### Crystals of four elements: volume per atom and density of states near the Fermi level

Calculated values of volume per atom and density of states near the Fermi level for 10 crystals of four elements follow. Method: PBEsol. Program: GPAW.

| crystal | structure | volume per atom (Å³) | DOS within 0.2 eV of the Fermi level (states/eV per atom) |
|---|---|---|---|
| LaHfCoAu | Amm2 | 20.401 | 0.808 |
| RuWCN | P6_3mc | 10.235 | 0.643 |
| CuPtSeO | R3m | 14.050 | 0.640 |
| Au4PIO4 | C2/m | 17.133 | 0.508 |
| MnGaAgPt | F-43m | 14.926 | 0.453 |
| TaGaGeC | P3m1 | 16.080 | 0.369 |
| CaPb2BiAs | P3m1 | 31.550 | 0.355 |
| Cs2SiSnO4 | P-3m1 | 16.331 | 0.354 |
| TaSi3Ge3C | Pmm2 | 15.560 | 0.264 |
| Si4Ge2PbC3 | P3m1 | 14.967 | 0.201 |

Knowing the density of states near the Fermi level says little here about the volume per atom.